For 13 point defects in crystals that contain silicon we calculated the density of states near the Fermi level and change in volume per atom with r2SCAN, using VASP 6.6.1. The results are collected in the table below.

| crystal | crystal structure | defect | DOS within 0.4 eV of the Fermi level (states/eV per atom) | change in volume (%) |
|---|---|---|---|---|
| Hf3Si2 | P4/mbm | 8.33% Nb | 0.583 | -1.226 |
| Si5Ge2SnC2 | R3m | 16.7% B | 0.141 | 0.298 |
| Pd4Pt2Si3 | Amm2 | 8.33% Sb | 0.181 | 2.516 |
| TiSi | Cmmm | 25% Nb | 0.548 | 2.329 |
| Si5Ge3Sn2 | R3m | 16.7% Sb | 0.200 | -0.084 |
| V3Si | Pm-3n | 16.7% Cr | 1.064 | -2.432 |
| YIr2Si2 | P4/nmm | 12.5% Zn | 0.437 | 1.072 |
| NiSi | P2_13 | Bi-doped, cell of 32 atoms | 0.318 | 7.502 |
| Si7C | P-4m2 | O-doped, cell of 32 atoms | 0.026 | 0.660 |
| NbSiC2 | P3m1 | 25% N | 0.348 | -2.568 |
| Si5GeC4 | Cm | 25% N | 0.157 | -1.172 |
| SiC | Pm | O-doped, cell of 24 atoms | 0.085 | 4.080 |
| MoSi | P2_13 | 6.25% Bi | 0.605 | 2.680 |

Knowing the change in volume per atom of a crystal in this set does not tell you much about its density of states near the Fermi level. Of the crystals listed, V3Si with 16.7% Cr has the highest density of states near the Fermi level (1.064 states/eV per atom) and O-doped Si7C has the lowest density of states near the Fermi level (0.026 states/eV per atom).